We calculated maximum shift of a host atom and outward shift of the neighbours for 11 tellurium vacancies in crystals that contain tellurium with PET-OMat-S. UPET 0.3.1 was used for all runs. The results are listed below.

| crystal | crystal structure | defect | max. shift of a host atom (Å) | mean outward shift of neighbours (Å) |
|---|---|---|---|---|
| Pb8Te4Se3S | C2/m | Te vacancy (site 1 of 2), cell of 31 atoms | 0.17 | 0.047 |
| BiSbTe2S | – | Te vacancy (next to 1 Bi and 2 Sb), sheet, cell of 19 atoms | 0.41 | -0.184 |
| Mo4Te6SeS | – | Te vacancy (site 3 of 6), sheet, cell of 23 atoms | 0.13 | 0.071 |
| SnTe | rock salt | Te vacancy, cell of 31 atoms | 0.66 | -0.232 |
| Pb4TeS3 | Amm2 | Te vacancy, cell of 31 atoms | 0.43 | -0.168 |
| MgZn2CdTe4 | P-4m2 | Te vacancy (next to 2 Mg and 2 Zn), cell of 31 atoms | 1.24 | -0.232 |
| GaTe | – | Te vacancy, sheet, cell of 35 atoms | 0.41 | -0.346 |
| Mg2ZnCd2Te5 | Cm | Te vacancy (next to 1 Cd, 2 Mg and 1 Zn), cell of 29 atoms | 1.41 | -0.204 |
| SnPbTe2 | P4/nmm | Te vacancy (next to 5 Pb and 1 Sn), cell of 31 atoms | 0.54 | -0.165 |
| PdTe2 | Pa-3 | Te vacancy, cell of 23 atoms | 0.16 | 0.057 |
| LuTe2 | P4/nmm | Te vacancy (5-fold site), cell of 23 atoms | 0.23 | 0.219 |

The Te vacancy in Mg2ZnCd2Te5 has the largest maximum shift of a host atom in the table, at 1.41 Å. The Te vacancy in Mo4Te6SeS has the smallest, at 0.13 Å. In most cases, the crystal with the larger maximum shift of a host atom has the smaller outward shift of the neighbours. Compare the Te vacancy in Mg2ZnCd2Te5 with the Te vacancy in GaTe. The maximum shift of a host atom is 1.41 Å for the Te vacancy in Mg2ZnCd2Te5 and 0.41 Å for the Te vacancy in GaTe. The outward shift of the neighbours is -0.204 Å for the Te vacancy in Mg2ZnCd2Te5 and -0.346 Å for the Te vacancy in GaTe, so the Te vacancy in Mg2ZnCd2Te5 has the larger outward shift of the neighbours despite its larger maximum shift of a host atom. The 4 crystals that contain sulfur have a mean maximum shift of a host atom of 0.28 Å. The others have a mean of 0.66 Å.